## Calculated density and elastic constant C12 of crystals of space group P3m1

The density and elastic constant C12 listed here for 6 crystals of space group P3m1 are calculated values (r2SCAN+rVV10, VASP).

\begin{tabular}{lrr}
\hline
crystal & density (g/cm³) & C12 (GPa) \\
\hline
TiSnSe4 & 5.4 & 29.84 \\
Al3P2N & 2.6 & 69.63 \\
ZrHfSeS3 & 5.3 & 28.44 \\
MgCdHgS3 & 4.9 & 50.95 \\
Hf2Se3S & 7.1 & 26.84 \\
Ga3P2N & 4.6 & 66.13 \\
\hline
\end{tabular}

In this table, a higher density usually comes with a lower elastic constant C12. Not every pair fits. Although the density of TiSnSe4 is higher than that of ZrHfSeS3 (5.4 g/cm³, 5.3 g/cm³), its elastic constant C12, 29.84 GPa, is higher than the 28.44 GPa of ZrHfSeS3.

Of all entries, Hf2Se3S reaches the highest density, 7.1 g/cm³, while Al3P2N has the lowest density, 2.6 g/cm³. Mean density: 5.9 g/cm³ for the 3 crystals that contain selenium, 4.0 g/cm³ for the remaining ones.